Calculated elastic constant C12, minimum direct gap and Poisson's ratio of crystals of space group R3m

Below are 11 crystals of space group R3m with their elastic constant C12, minimum direct gap and Poisson's ratio. All values were calculated with PBE+D3 using CP2K.

| crystal | C12 (GPa) | minimum direct gap (eV) | Poisson's ratio |
|---|---|---|---|
| Al2AsP | 47.31 | 2.2 | 0.26 |
| AlInP2 | 46.51 | 1.5 | 0.28 |
| AuSbSeS | 26.41 | 1.4 | 0.44 |
| AlBSbAs | 35.87 | 1.2 | 0.21 |
| GaInS2 | 26.17 | 0.8 | 0.24 |
| GaBSbAs | 34.44 | 0.8 | 0.20 |
| HgPbSe2 | 27.70 | 0.8 | 0.42 |
| Sb2Te2S | 26.24 | 0.4 | 0.25 |
| InAlSb2 | 29.34 | 0.3 | 0.27 |
| BiSb3S6 | 26.44 | 0.3 | 0.22 |
| GaInSe2 | 21.33 | 0.2 | 0.25 |

On the whole, sorting by minimum direct gap also sorts by elastic constant C12, with some departures. GaInS2 goes against this: its minimum direct gap is larger than that of InAlSb2 (0.8 eV against 0.3 eV), yet its elastic constant C12 is lower (26.17 GPa against 29.34 GPa). For the 3 crystals that contain arsenic, the mean minimum direct gap is 1.4 eV, against 0.7 eV for the others.

The list may include crystals that cannot be made. Such calculations do not decide this, and some entries exist only on paper.